For 9 crystals that contain silicon, the volume per atom, density and formation energy were computed at the SevenNet-l3i5 level in SevenNet and are listed here.

| crystal | structure | volume per atom (Å³) | density (g/cm³) | formation energy (eV/atom) |
|---|---|---|---|---|
| LiSiBO4 | I-4 | 9.8 | 2.671 | -2.57 |
| Si4Ge | C2/m | 21.0 | 2.920 | 0.01 |
| SiGe3O8 | C2 | 15.6 | 3.317 | -1.90 |
| Ti3SiO8 | P2/m | 10.0 | 4.129 | -2.89 |
| Si2Ge3Sn3 | P3m1 | 27.1 | 4.835 | 0.10 |
| Co2Ni3Si10 | I4/mmm | 13.1 | 4.857 | -0.42 |
| SiSnC2 | P3m1 | 13.2 | 5.362 | 0.40 |
| MgMn2Ni4Si | R-3m | 12.1 | 6.784 | -0.29 |
| Ni4SiGe | P-6m2 | 11.4 | 8.141 | -0.41 |

There was a general trend in the table for the formation energy to be higher when the volume per atom was larger. SiGe3O8 and MgMn2Ni4Si went against the tendency. The volume per atom was larger for SiGe3O8 (15.6 Å³) than for MgMn2Ni4Si (12.1 Å³), while the formation energy of SiGe3O8 (-1.90 eV/atom) was lower than that of MgMn2Ni4Si (-0.29 eV/atom).